Using the unnamed code at the PBEsol level, we computed the density, volume per atom and density of states at the Fermi level of 7 crystals that contain platinum. The table collects these results. The mean atomic mass in the table is not a result of the calculations. It follows from the formula alone.

```
crystal     structure  density (g/cm³)  volume per atom (Å³)  mean atomic mass (u)  DOS at the Fermi level (states/eV per atom)
CoNiPt2Si4         Pm             9.73                 13.23                 77.52                                         0.29
CoPtSiGe       Pmn2_1            10.65                 13.82                 88.68                                         0.18
PdPtSiGe       Pmn2_1            10.87                 15.36                100.55                                         0.29
Pt2SiGe        P2_1/m            13.10                 15.56                122.72                                         0.24
LaYPt4Si4        P4mm            10.70                 17.39                112.05                                         0.52
LaYPt4Ge4        P4mm            11.59                 18.61                129.87                                         0.55
LaYPt4Sn4        P4mm            11.27                 21.86                148.30                                         0.58
```

Compare the density of states at the Fermi level with the volume per atom: where one is higher, the other is usually larger too. Compare CoNiPt2Si4 with Pt2SiGe. Although CoNiPt2Si4 has the higher density of states at the Fermi level of the two (0.29 states/eV per atom against 0.24 states/eV per atom), its volume per atom of 13.23 Å³ is smaller than the 15.56 Å³ of Pt2SiGe. Consider LaYPt4Si4 0.52 states/eV per atom, LaYPt4Ge4 0.55 states/eV per atom, LaYPt4Sn4 0.58 states/eV per atom. Only one element changes, down a group, and the density of states at the Fermi level goes up at every step.